## Calculated net spin moment per atom and Fermi velocity for crystals that contain palladium

AM05 calculations with VASP were performed for 11 crystals that contain palladium, and the resulting net spin moment per atom and Fermi velocity are given in the table. The geometries used here were obtained from an earlier relaxation with PBE. The mean atomic mass column is determined by the formula of each crystal, not by the calculations.

```
crystal	net moment per atom (μB)	mean atomic mass (u)	mean Fermi velocity (×10⁵ m/s)
Fe3Pd (Cu3Au type)	2.14	68.5	2.8
Fe2CoPd (P4/mmm)	1.93	69.3	3.3
Mn2ZnPd (P4/mmm)	1.93	70.4	4.1
Ni2Pd (Immm)	0.58	74.6	2.3
MnPd (R-3m)	2.14	80.7	4.8
FePd (R-3m)	1.58	81.1	3.6
NiPd (C2/m)	0.53	82.6	2.2
NiPd (R-3m)	0.52	82.6	2.7
CoPd (R-3m)	1.07	82.7	3.3
CoPd (C2/m)	1.10	82.7	2.6
NiPdRu (Fmm2)	0.00	88.7	2.7
```

A larger net spin moment per atom is generally accompanied by a lower mean atomic mass, although the trend is not strict. This tendency is not followed by MnPd and Fe2CoPd. Although the net spin moment per atom of MnPd is larger (2.14 μB against 1.93 μB), its mean atomic mass of 80.7 u is higher than the 69.3 u of Fe2CoPd. FePd and Ni2Pd do not follow the tendency either. With 1.58 μB against 0.58 μB, the net spin moment per atom of FePd is larger, but its mean atomic mass is higher (81.1 u against 74.6 u). The 4 crystals that contain nickel show a mean net spin moment per atom of 0.41 μB, compared with 1.70 μB for the remaining ones.